# Results for crystals that contain cadmium: Young's modulus, elastic constant C11, elastic constant C13 and bulk modulus

This table gives computed Young's modulus, elastic constant C11, elastic constant C13 and bulk modulus for 13 crystals that contain cadmium. The calculations used PBEsol as implemented in the unnamed code.

```
crystal       structure  Young's modulus (GPa)  C11 (GPa)  C13 (GPa)  bulk modulus (GPa)
Cd5Te4Se            R3m                     39         66         29                42.8
Zn5CdTe5Se         P3m1                     56         78         29                49.4
Cd5HgSeS5          P31m                     46         83         43                59.3
Zn2CdHgSe4          R3m                     52         84         39                56.5
CaCd2          P6_3/mmc                     74         86         26                48.4
CaCdBiF          P4/nmm                     49         89         33                46.8
CdO            P4_2/mnm                     39         93         98                91.7
Zn2CdS3          P6_3mc                     70        104         47                70.5
K2ZnCdP2          P-6m2                     59        108         10                36.2
Cd2SeS             R-3m                     89        120         57                77.3
Cd2SeS           P4/mmm                     90        120         50                77.3
Cd2HgO3            R-3m                     36        132         94               109.5
AlGaIn2Cd2O8        R3m                    105        212        125               158.9
```

AlGaIn2Cd2O8 has the highest elastic constant C13 in the table, at 125 GPa. K2ZnCdP2 has the lowest, at 10 GPa. Crystals with a higher elastic constant C13 tend to have a higher bulk modulus. The trend is not strict.

Compare Cd5Te4Se with CaCd2. The elastic constant C13 is higher for Cd5Te4Se (29 GPa against 26 GPa). The bulk modulus is lower for Cd5Te4Se (42.8 GPa against 48.4 GPa). Averaged over the 3 crystals that contain oxygen, the elastic constant C13 is 106 GPa. The other crystals give a mean of 36 GPa.